Calculated outward shift of the neighbours, maximum shift of a host atom and density of states near the Fermi level of point defects in crystals that contain molybdenum

The following table contains the outward shift of the neighbours, maximum shift of a host atom and density of states near the Fermi level of 14 point defects in crystals that contain molybdenum. All values are calculated, using PBE in VASP.

```
crystal,crystal structure,defect,mean outward shift of neighbours (Å),max. shift of a host atom (Å),DOS within 0.4 eV of the Fermi level (states/eV per atom)
MoN,P6_3/mmc,"N vacancy, cell of 31 atoms",-0.002,0.1,0.45
MoSiGe,I4mm,"Mo vacancy, cell of 26 atoms",-0.017,0.1,0.19
MoB2,P6_3/mmc,"B vacancy (site 1 of 3), cell of 47 atoms",0.062,0.1,0.34
NbWMoSi6,I4mm,"Si vacancy (next to 4 Mo, 5 Si and 1 W), cell of 35 atoms",-0.020,0.1,0.34
TaMoN2,P3m1,"Mo vacancy (site 2 of 2), cell of 31 atoms",0.025,0.1,0.35
AlMo3,Pm-3n,"Mo vacancy, cell of 31 atoms",-0.008,0.1,0.58
TaAl6Cu2Mo2,Cm,"Ta-on-Mo antisite (next to 8 Al, 3 Cu and 1 Mo), cell of 33 atoms",0.022,0.1,0.46
KAgMo2C2,P-6m2,"Mo vacancy, cell of 23 atoms",0.186,0.2,0.58
Al5CuWMo,P4/mmm,"Mo-on-Al antisite (next to 8 Al and 4 W), cell of 32 atoms",0.000,0.0,0.30
Al5CuMo2,P4/mmm,"Cu vacancy, cell of 31 atoms",-0.019,0.0,0.22
LiInMo3O8,P3m1,"O vacancy (next to 1 In, 1 Li and 2 Mo), cell of 25 atoms",-0.065,0.4,0.04
Al10WMo,P312,"W-on-Al antisite (site 5 of 5), cell of 36 atoms",-0.018,0.1,0.25
W3MoSi8,Immm,"Si vacancy (site 2 of 3), cell of 35 atoms",-0.034,0.2,0.30
WMoN2,Cmce,"N vacancy (next to 4 Mo and 2 W), cell of 31 atoms",0.021,0.1,0.41
```

On the whole, the density of states near the Fermi level is higher where the outward shift of the neighbours is larger, though the tendency is not strict. The B vacancy in MoB2 and the Mo vacancy in AlMo3 run against this tendency. The B vacancy in MoB2 has the larger outward shift of the neighbours of the two (0.062 Å against -0.008 Å), yet its density of states near the Fermi level is lower (0.34 states/eV per atom against 0.58 states/eV per atom).